# On the surface energy and electron affinity of films that contain yttrium

Calculations with LDA in the unnamed plane-wave code were made for 6 films that contain yttrium, and the surface energy and electron affinity obtained from them are listed below.

```
crystal          crystal structure   film  surface energy (J/m²)  electron affinity (eV)
Y2ScInN4(11-20)               R-3m  8.3 Å                    2.4                     3.0
YSc2In2N5(010)                Imm2  6.9 Å                    1.2                     3.4
La2YScO6(010)                   Cm  7.5 Å                    1.0                     1.5
YBiTeO2(100)                  I4mm  7.8 Å                    0.9                     2.9
LaYO3(001)                    C2/m  5.7 Å                    0.9                     1.9
Y4Te4SeS(100)                 Imm2  6.7 Å                    0.8                     3.9
```

The electron affinity and the surface energy did not show any clear connection here. Among the crystals of the table, Y2ScInN4(11-20) had the highest surface energy, at 2.4 J/m², and Y4Te4SeS(100) the lowest, at 0.8 J/m². Splitting the table into the 3 crystals that contain scandium and the rest gave mean values of the surface energy of 1.5 J/m² and 0.9 J/m², respectively.